Results for crystals that contain phosphorus: formation energy and density

I've put the formation energy and density of 12 crystals that contain phosphorus into the table below. The figures come from r2SCAN calculations run in VASP. The mean atomic masses come straight from the chemical formulae rather than from the calculations.

```
crystal         structure  formation energy (eV/atom)  density (g/cm³)  mean atomic mass (u)
GaBPN              Pmn2_1                       −0.51              4.4                    31
ZrNiP2             P4/nmm                       −1.03              6.1                    53
CaMgPb2P4             I-4                       −0.27              4.4                    75
In2CuPSe2           I-4m2                       −0.49              5.3                    80
In4SbP3             P-43m                       −0.29              5.0                    84
Cd4P2Se             P-6m2                       −0.22              5.0                    84
Cd3AsP               Cmme                        0.04              5.9                    89
In5Sb2P3               Cm                       −0.28              5.2                    91
Al2GaBi2P            Imm2                       −0.15              5.7                    95
ZnHgP        half-Heusler                        0.32              8.0                    99
AlIn4BBi4P2          C222                        0.07              6.5                   116
K2Pb3P               R-3m                       −0.20              6.4                   122
```

The table suggests that the density tends to be higher in crystals whose mean atomic mass is higher, at least as a rule. In5Sb2P3 has a higher mean atomic mass than ZrNiP2 (91 u against 53 u), but its density, 5.2 g/cm³, is lower than that of ZrNiP2, 6.1 g/cm³. In5Sb2P3 has heavier atoms than ZrNiP2 and yet is less dense. That is entirely down to the space they occupy, a volume per atom of 29.20 Å³ against 14.46 Å³. Comparing K2Pb3P with ZnHgP turns up another exception. The mean atomic mass of K2Pb3P is higher at 122 u, against 99 u for ZnHgP, whereas its density is lower, at 6.4 g/cm³ against 8.0 g/cm³. Although the atoms of K2Pb3P are heavier than those of ZnHgP, it is still less dense, because its volume per atom is larger: 31.40 Å³ compared with 20.64 Å³.